# Crystals of space group P3m1 that contain silver: elastic constant C12 and formation energy

Calculations with the unnamed code at the r2SCAN level have now been completed for 11 crystals of space group P3m1 that contain silver, and the table gives their elastic constant C12 and formation energy.

```
crystal  C12 (GPa)  formation energy (eV/atom)
AgRhIr2      170.7                       0.154
TiAlAg        69.3                      -0.040
AlCuAg2       96.3                       0.000
Ag2RhIr      139.6                       0.167
CuAgRu       179.2                       0.353
Cu2AgRh      141.6                       0.143
AgRh2Ru      156.4                       0.216
AgGaS2        66.2                      -0.509
AgPt2Ru      172.9                       0.173
Ag2AuSn       79.7                       0.104
AlAgS2        54.0                      -0.860
```

Ranked by formation energy, CuAgRu stands at the top with 0.353 eV/atom and AlAgS2 at the bottom with -0.860 eV/atom. In general, the formation energy is higher where the elastic constant C12 is higher, with some exceptions. For AgRhIr2 and Ag2RhIr, things go the other way: AgRhIr2 leads in elastic constant C12 with 170.7 GPa against 139.6 GPa, but its formation energy is lower, at 0.154 eV/atom compared with 0.167 eV/atom. The 3 crystals that contain aluminium have a mean formation energy of -0.300 eV/atom, and the others one of 0.100 eV/atom.